Below are gap between filled and empty levels and maximum atomic spin moment for 8 bismuth-doped crystals. All numbers come from our own PBE calculations in Quantum ESPRESSO.

| crystal | crystal structure | defect | gap between filled and empty levels (eV) | max. spin moment of an atom (μB) |
|---|---|---|---|---|
| MnS | R-3m | Bi-doped, cell of 28 atoms | 0.0 | 4.11 |
| Zr2TiSiO8 | I-4m2 | Bi-doped, cell of 48 atoms | 0.5 | 0.29 |
| ZrHfSi2O8 | I-4m2 | Bi-doped, cell of 36 atoms | 0.5 | 0.28 |
| BaLi4Se2I2 | P4/mmm | Bi-doped, cell of 36 atoms | 0.4 | 0.24 |
| Li2S | Immm | Bi-doped, +3.6% biaxial strain in the (110) plane, cell of 24 atoms | 0.0 | 0.20 |
| S | P3_121 | Bi-doped, cell of 27 atoms | 0.7 | 0.20 |
| SrTiO3 | P4mm | Bi-doped, cell of 30 atoms | 0.1 | 0.12 |
| HfTiO4 | I-4m2 | Bi-doped, cell of 30 atoms | 0.2 | 0.11 |

The gap between filled and empty levels and the maximum atomic spin moment vary here without any clear connection.